Listed below are 12 point defects in crystals that contain silicon with their outward shift of the neighbours and defect formation energy, as obtained from r2SCAN calculations in GPAW.

```
crystal   crystal structure                                                defect  mean outward shift of neighbours (Å)  defect formation energy (eV)
Hf3Si3P8                 C2     Hf-on-Si antisite (6-fold site), cell of 28 atoms                                 0.119                         −2.70
Si4Ge3                   Cm     Ge-on-Si antisite (site 4 of 8), cell of 28 atoms                                 0.036                         −0.02
Si7Sn                 P-43m                   Si-on-Sn antisite, cell of 32 atoms                                −0.163                          0.02
Si3Ge4Sn              P-43m                   Sn-on-Si antisite, cell of 32 atoms                                 0.170                          0.09
SiGeSn                 P3m1  Si vacancy (next to 3 Si and 1 Sn), cell of 23 atoms                                −0.477                          1.82
SiGe2                  P3m1            Si vacancy (site 2 of 2), cell of 23 atoms                                −0.088                          2.67
SiGe5N8                R-3m            N vacancy (next to 4 Ge), cell of 27 atoms                                −0.019                          3.19
TiCoSi                P-62m  Si vacancy (next to 3 Co and 6 Ti), cell of 26 atoms                                −0.118                          3.53
SiGe                  I-4m2  Si vacancy (next to 2 Ge and 2 Si), cell of 29 atoms                                −0.209                          3.56
Si4SnC5                 I-4                    C-on-Si antisite, cell of 40 atoms                                −0.212                          4.10
SiC                  P6_3mc            Si vacancy (site 3 of 3), cell of 47 atoms                                 0.256                          7.26
SiO2                  P2_13            Si vacancy (site 1 of 2), cell of 23 atoms                                 0.165                         16.58
```

The highest defect formation energy in the table belongs to the Si vacancy in SiO2 (16.58 eV), the lowest defect formation energy to the Hf-on-Si antisite in Hf3Si3P8 (−2.70 eV). No clear relation between outward shift of the neighbours and defect formation energy is seen in this table.

Neutral defects only. The reference for exchanged atoms is the pure elements.